**Computed gap between filled and empty levels and defect formation energy across tellurium vacancies**

Listed here are 11 tellurium vacancies with their gap between filled and empty levels and defect formation energy, each obtained from a PBE+D3(BJ) calculation in GPAW 26.7.0.

| crystal | crystal structure | defect | gap between filled and empty levels (eV) | defect formation energy (eV) |
|---|---|---|---|---|
| BiSbTe3 | R-3m | Te vacancy (next to 6 Sb), cell of 29 atoms | 0.02 | 2.007 |
| BiSb3Te4Se2 | Pm | Te vacancy (next to 1 Bi and 5 Sb), cell of 29 atoms | 0.12 | 1.728 |
| Sb2Te3 | R-3m | Te vacancy (3-fold site), +3% biaxial strain in the (0001) plane, cell of 34 atoms | 0.13 | 1.738 |
| BiSb3Te4S2 | R3m | Te vacancy (site 4 of 4), cell of 29 atoms | 0.16 | 1.629 |
| Sb2Te2Se | R-3m | Te vacancy, cell of 34 atoms | 0.17 | 1.712 |
| Mo2TeSe2S | P2_1/m | Te vacancy, cell of 23 atoms | 0.17 | 2.571 |
| BiSb3Te6 | Cm | Te vacancy (site 4 of 6), cell of 29 atoms | 0.19 | 1.285 |
| BiSbTe2Se | Pm | Te vacancy (next to 3 Bi and 3 Sb), cell of 29 atoms | 0.22 | 1.635 |
| ScSb3Te6 | R3m | Te vacancy (site 4 of 6), cell of 29 atoms | 0.28 | 1.488 |
| Bi2Sb4Te7Se2 | Cm | Te vacancy (site 2 of 7), cell of 29 atoms | 0.31 | 1.633 |
| In4TeSe2S | P3m1 | Te vacancy, cell of 31 atoms | 0.38 | 1.506 |

In general, the gap between filled and empty levels is smaller where the defect formation energy is higher, with some exceptions. For the Te vacancy in Mo2TeSe2S and the Te vacancy in BiSb3Te4Se2, things go the other way: the Te vacancy in Mo2TeSe2S leads in defect formation energy with 2.571 eV against 1.728 eV, but its gap between filled and empty levels is larger, at 0.17 eV compared with 0.12 eV. The Te vacancy in Bi2Sb4Te7Se2 and the Te vacancy in BiSb3Te6 also go against the tendency. Although the defect formation energy of the Te vacancy in Bi2Sb4Te7Se2 is higher (1.633 eV against 1.285 eV), its gap between filled and empty levels of 0.31 eV is larger than the 0.19 eV found for the Te vacancy in BiSb3Te6. For gap between filled and empty levels, the range runs from 0.02 eV for the Te vacancy in BiSbTe3 up to 0.38 eV for the Te vacancy in In4TeSe2S.